Table of maximum gap near the Fermi level and maximum atomic spin moment for point defects in crystals that contain oxygen

We calculated the maximum gap near the Fermi level and maximum atomic spin moment of 12 point defects in crystals that contain oxygen. The method was PBE, and the program was Quantum ESPRESSO 7.5. The results are in the table.

| crystal | crystal structure | defect | max. gap near the Fermi level (eV) | max. spin moment of an atom (μB) |
|---|---|---|---|---|
| Na6MgO4 | P6_3mc | Mg vacancy, cell of 43 atoms | 2.030 | 0.51 |
| Li2NbAsO6 | R3 | Sn-doped, cell of 40 atoms | 2.755 | 0.13 |
| NaLiNb2O6 | R3 | 25% Ti | 2.935 | 0.16 |
| Si3SnO8 | P2/m | 12.5% N | 1.905 | 0.58 |
| HfTiO4 | Cm | 4.17% N | 1.750 | 0.60 |
| GaIn3O6 | R3 | In vacancy (site 3 of 3), cell of 39 atoms | 0.851 | 0.46 |
| SiO2 | C2 | 25% Ag | 3.209 | 0.28 |
| Li2TaNbO6 | R3 | N-doped, cell of 40 atoms | 2.672 | 0.56 |
| Mg2ZnO3 | C2/m | Zn vacancy, cell of 35 atoms | 3.118 | 0.16 |
| Mg3Zn2O5 | R-3m | Cu-doped, cell of 40 atoms | 0.987 | 0.59 |
| MgSiO3 | C2/m | Li-doped, cell of 30 atoms | 4.575 | 0.14 |
| Al2GaInO6 | R3 | Al vacancy (site 1 of 2), cell of 39 atoms | 2.469 | 0.40 |

Maximum gap near the Fermi level and maximum atomic spin moment tended to move in opposite directions. A larger maximum gap near the Fermi level usually came with a smaller maximum atomic spin moment. The tendency failed for Si3SnO8 with 12.5% N and the In vacancy in GaIn3O6. Si3SnO8 with 12.5% N had a larger maximum gap near the Fermi level (1.905 eV against 0.851 eV). But its maximum atomic spin moment of 0.58 μB was larger than the 0.46 μB of the In vacancy in GaIn3O6. Of all the crystals, HfTiO4 with 4.17% N reached the largest maximum atomic spin moment: 0.60 μB. Sn-doped Li2NbAsO6 had the smallest maximum atomic spin moment: 0.13 μB.